The table below lists the basal-plane lattice thermal conductivity at 300 K, bulk modulus and longitudinal speed of sound of 7 crystals of four elements, all calculated with PBEsol in the unnamed plane-wave code.

| crystal | basal-plane lattice thermal conductivity at 300 K (W/(m K)) | bulk modulus (GPa) | longitudinal speed of sound (km/s) |
|---|---|---|---|
| Mg2GaIn3O8 (R-3m) | 16.22 | 146 | 6.334 |
| In2CuAsSe2 (I-4m2) | 8.21 | 60 | 3.993 |
| Zn5TeSeS3 (R3m) | 10.49 | 67 | 4.702 |
| Zn5Cd2Te6S (R3m) | 1.86 | 49 | 3.642 |
| MgZn3Te2Se2 (P3m1) | 6.97 | 51 | 3.934 |
| AlGaSbP (P3m1) | 28.72 | 66 | 5.193 |
| AlGa2In2As5 (R3m) | 16.98 | 63 | 4.561 |

- The highest longitudinal speed of sound in this set belongs to Mg2GaIn3O8 (6.334 km/s). The lowest belongs to Zn5Cd2Te6S (3.642 km/s).
- Looking at bulk modulus and longitudinal speed of sound side by side, most crystals with a higher bulk modulus also show a higher longitudinal speed of sound.
- One exception is Zn5TeSeS3. Its bulk modulus is higher than that of AlGaSbP (67 GPa against 66 GPa), yet its longitudinal speed of sound is lower (4.702 km/s against 5.193 km/s).
- The 3 crystals that contain gallium have a mean longitudinal speed of sound of 5.363 km/s. The others average 4.068 km/s.